# Electron affinity, band gap and ionisation energy for a set of single layers that contain sulfur

What follows is a table of 6 single layers that contain sulfur with their electron affinity, band gap and ionisation energy, each value calculated with optB88-vdW in Quantum ESPRESSO. For the structures, I took the ones previously relaxed with PBE+D3(BJ).

```
crystal	electron affinity (eV)	band gap (eV)	ionisation energy (eV)
SnS2	5.5	1.5	6.96
HfS2	5.3	1.3	6.58
Sb2S3	5.3	0.8	6.08
MoS2	4.4	1.8	6.19
WS2	4.0	1.9	5.96
WMoSe2S2	4.0	1.7	5.72
```

The ionisation energy and the electron affinity broadly go together here, so that a higher ionisation energy usually comes with a larger electron affinity. MoS2 and Sb2S3 go against the trend. With an ionisation energy of 6.19 eV, MoS2 lies above Sb2S3 at 6.08 eV, while its electron affinity is smaller, at 4.4 eV against 5.3 eV.